Below are the calculated electron affinity, minimum direct gap and ionisation energy of 8 films with (10-10) faces. All values were obtained with r2SCAN in the unnamed code. The calculations used structures previously relaxed with PBE.

\begin{tabular}{lrrrrr}
\hline
crystal & crystal structure & film & electron affinity (eV) & minimum direct gap (eV) & ionisation energy (eV) \\
\hline
Al5InN6(10-10) & P31m & 9.6 Å & 3.427 & 2.830 & 6.3 \\
CdS(10-10) & wurtzite & 18.1 Å & 4.535 & 1.685 & 6.2 \\
ZnS(10-10) & P6\_3mc & 6.7 Å & 3.587 & 2.604 & 6.2 \\
Cd6TeSe2S3(10-10) & P31m & 6.5 Å & 3.873 & 2.165 & 6.0 \\
Ga5InAs3P3(10-10) & P31m & 6.0 Å & 4.499 & 1.634 & 5.7 \\
HgTe(10-10) & P3\_221 & 17.8 Å & 4.165 & 1.026 & 5.2 \\
SiGe(10-10) & R-3m & 5.7 Å, H-capped & 3.271 & 1.859 & 5.1 \\
Ge(10-10) & R-3 & 9.4 Å, H-capped & 4.145 & 0.916 & 4.6 \\
\hline
\end{tabular}

The ionisation energy and the minimum direct gap generally rise together across the table. The tendency does not hold for Ga5InAs3P3(10-10) and SiGe(10-10). Although Ga5InAs3P3(10-10) has the higher ionisation energy, 5.7 eV compared with 5.1 eV, its minimum direct gap of 1.634 eV is smaller than the 1.859 eV of SiGe(10-10). Al5InN6(10-10) shows the largest minimum direct gap, 2.830 eV, while Ge(10-10) shows the smallest minimum direct gap, 0.916 eV.